Calculations with PBEsol in SIESTA 5.4.2 were carried out for 14 films with (10-10) faces, and the resulting work function and density of states near the Fermi level are collected below. Structures relaxed previously with r2SCAN were used for these calculations.

| crystal | crystal structure | film | work function (eV) | DOS within 0.2 eV of the Fermi level (states/eV per atom) |
|---|---|---|---|---|
| Ti3Sn(10-10) | P6_3/mmc | 5.1 Å | 4.1 | 1.98 |
| ZrHfSn(10-10) | P-62m | 6.7 Å | 3.5 | 1.45 |
| YGaPt(10-10) | P-62m | 6.3 Å | 2.7 | 0.71 |
| TaW6(10-10) | R-3 | 10.3 Å | 4.2 | 0.69 |
| ZrAlNi(10-10) | P-62m | 17.8 Å | 3.3 | 0.64 |
| PtAs(10-10) | NiAs type | 6.7 Å | 4.9 | 0.63 |
| ZrO(10-10) | P-62m | 7.6 Å | 2.9 | 0.59 |
| TiMoN2(10-10) | P-3m1 | 7.4 Å | 4.1 | 0.56 |
| PtTe(10-10) | NiAs type | 11.0 Å | 4.6 | 0.52 |
| Mg2Pb(10-10) | CdI2 type | 14.7 Å | 3.5 | 0.47 |
| HfAl2(10-10) | P6_3/mmc | 13.5 Å | 3.6 | 0.44 |
| ZnGaAu(10-10) | P-62m | 6.3 Å | 4.1 | 0.39 |
| Zn2Ag(10-10) | P6_3/mmc | 8.8 Å | 4.1 | 0.36 |
| TaN(10-10) | P-62m | 16.5 Å | 4.1 | 0.24 |

A clear connection between the density of states near the Fermi level and the work function is not apparent in these data. Nearly equal values of the density of states near the Fermi level are found for ZrAlNi(10-10) and PtAs(10-10) (0.64 states/eV per atom, 0.63 states/eV per atom), but the work function is clearly different (3.3 eV against 4.9 eV).